For 9 point defects in crystals that contain arsenic, the change in volume per atom and distance to the site's neighbours were calculated with r2SCAN using the unnamed plane-wave code, and the results are collected in the table below.

| crystal | crystal structure | defect | change in volume (%) | mean distance to neighbours (Å) |
|---|---|---|---|---|
| Al3Ga4As7 | R3m | Si-doped, cell of 42 atoms | 0.03 | 2.41 |
| CdAs2 | I4_122 | Si-doped, cell of 24 atoms | -0.24 | 2.49 |
| Ga2SbAs | P-4m2 | Zn-doped, cell of 32 atoms | -0.40 | 2.53 |
| InAs | I-4m2 | Si-doped, −3% biaxial strain in the (001) plane, cell of 32 atoms | -0.09 | 2.55 |
| GaInSbAs | Pmm2 | Zn-doped, cell of 32 atoms | -0.47 | 2.56 |
| InHgAsSe | R3m | Cd-doped, cell of 28 atoms | -0.23 | 2.63 |
| Ga3Sb2As | I-4m2 | 11.1% Se | 0.81 | 2.63 |
| SrPd2As2 | P4/mmm | 8.33% In | 3.34 | 2.73 |
| ZrHfSbAs | P6_3mc | Ta-doped, cell of 32 atoms | -0.85 | 2.77 |

In this table, the distance to the site's neighbours and the change in volume per atom show no clear relationship. At 3.34 %, the change in volume per atom of SrPd2As2 with 8.33% In is the largest in the set. At the other end, Ta-doped ZrHfSbAs has a change in volume per atom of -0.85 %.